# Memo on band gaps of crystals that contain oxygen

The table below lists the band gaps of 10 crystals that contain oxygen, which I calculated with WC in FLEUR MaX-R8.1. The crystal structures were relaxed beforehand with PBEsol. Mean atomic mass is fixed by the formula, so it is not a result of these calculations. Band gaps calculated with WC are usually smaller than measured ones.

```
crystal                    band gap (eV)  mean atomic mass (u)
Ir3WO8 (R-3)                        0.00                  74.0
CaZrO3 (cubic perovskite)           3.29                  35.9
LiNbO3 (R-3c)                       2.56                  29.6
Cd3CoO4 (Pm-3m)                     0.00                  57.5
NbO2 (I4_1/amd)                     0.00                  41.6
Li2InRhO4 (P-3m1)                   0.39                  37.0
HfO2 (P4_2/mnm)                     3.94                  70.2
Ca3SnO (Pm-3m)                      0.00                  51.0
Y2Hf2O7 (Fd-3m)                     3.09                  58.8
NdMnO3 (cubic perovskite)           0.00                  49.4
```

Comparing band gap with mean atomic mass across these crystals gives no recognisable trend.